**Calculated density and mean nearest-neighbour distance of crystals of space group Fmmm**

The table below lists the density and mean nearest-neighbour distance of 19 crystals of space group Fmmm, calculated with r2SCAN in the unnamed plane-wave code.

```
crystal       density (g/cm³)  mean nearest-neighbour distance (Å)
Sn                      7.229                               3.2767
NaPdPb                  8.364                               2.8945
Rb2As3                  3.672                               2.8857
Ta3W2                  17.717                               2.7507
W5Mo2                  16.646                               2.7356
TaW2                   18.445                               2.7352
W3Mo2                  15.622                               2.7309
Rb2P3                   2.725                               2.7006
TiTa2Al9                5.772                               2.6987
Al7Ni                   3.463                               2.6957
ZrTaSi                  9.557                               2.6747
HfTaSi                 12.576                               2.6551
Ti3TaMn4                8.502                               2.5771
Ti3NbMn4                7.125                               2.5753
AlCu5Hg2               10.957                               2.5707
GaCu5Hg2               11.531                               2.5666
Al6NiRh3IrRu            8.742                               2.5408
MgAl3B8                 3.088                               1.9487
MnCu3O4                 5.811                               1.9288
```

The largest mean nearest-neighbour distance in the table belongs to Sn, with 3.2767 Å. At the other end of the range lies MnCu3O4, with 1.9288 Å. Taken across the table, density and mean nearest-neighbour distance vary without any evident pattern between them. For Sn the density is 7.229 g/cm³, for Ti3NbMn4 it is 7.125 g/cm³, practically the same. Their mean nearest-neighbour distance, however, is 3.2767 Å and 2.5753 Å respectively.